**Films that contain zinc and their computed surface energy and mean nearest-neighbour distance**

The table below lists surface energy and mean nearest-neighbour distance for 7 films that contain zinc, all calculated with PET-OMAD-S in UPET 0.3.1.

\begin{tabular}{lrrrr}
\hline
crystal & crystal structure & film & surface energy (J/m²) & mean nearest-neighbour distance (Å) \\
\hline
ZnSiN2(11-20) & R3m & 7.7 Å & 1.2 & 1.760 \\
ZnAl3C3(11-20) & R3m & 6.8 Å & 1.9 & 1.956 \\
Mg3ZnO4(11-20) & R-3m & 4.5 Å & 2.2 & 2.038 \\
ZnO(001) & rock salt & 8.7 Å & 0.7 & 2.116 \\
Zn3TeSeS(100) & Imm2 & 6.1 Å & 0.4 & 2.378 \\
ZnCdSe2(11-20) & P3m1 & 4.2 Å & 0.3 & 2.422 \\
Zn4CdTe5(100) & I-4m2 & 8.9 Å & 0.3 & 2.611 \\
\hline
\end{tabular}

For the mean nearest-neighbour distance, the extremes are Zn4CdTe5(100) (2.611 Å) and ZnSiN2(11-20) (1.760 Å). On the whole, a crystal with a larger mean nearest-neighbour distance usually has a lower surface energy. The tendency does not hold for Mg3ZnO4(11-20) compared with ZnSiN2(11-20). Although the mean nearest-neighbour distance of Mg3ZnO4(11-20) is larger, at 2.038 Å against 1.760 Å, its surface energy of 2.2 J/m² is higher than the 1.2 J/m² of ZnSiN2(11-20).